Table of density, formation energy and mean nearest-neighbour distance for crystals of three elements

The density, formation energy and mean nearest-neighbour distance in this table belong to 8 crystals of three elements and result from calculations with SevenNet-l3i5 in SevenNet. The column with the mean atomic mass follows from the formula and does not depend on the calculations.

```
crystal              density (g/cm³)  formation energy (eV/atom)  mean atomic mass (u)  mean nearest-neighbour distance (Å)
HfTeO5 (Pnma)                    4.8                      -1.884                 55.16                               1.8585
ZnCdO2 (R3m)                     5.9                      -1.170                 52.45                               2.0513
LaScO3 (Pnma)                    5.7                      -3.537                 46.37                               2.1720
ZrHf3N2 (Immm)                  11.5                      -1.271                109.12                               2.2425
Ni3PtAs8 (R-3)                   8.0                      -0.332                 80.88                               2.4065
SnSeS (P4/mbm)                   5.1                      -0.202                 76.58                               2.5288
Ta2Al3Ir (P6_3/mmc)             11.3                      -0.605                105.84                               2.6295
Sc6NiTe2 (P-62m)                 4.9                      -0.700                 64.85                               2.8567
```

Sc6NiTe2 has the largest mean nearest-neighbour distance in the table, 2.8567 Å, and HfTeO5 has the smallest, 1.8585 Å. In general, a larger mean nearest-neighbour distance goes with a higher formation energy in this table. Sc6NiTe2 and Ni3PtAs8 go against the tendency. The mean nearest-neighbour distance of Sc6NiTe2 is larger (2.8567 Å, compared with 2.4065 Å), and still its formation energy is lower: -0.700 eV/atom compared with -0.332 eV/atom.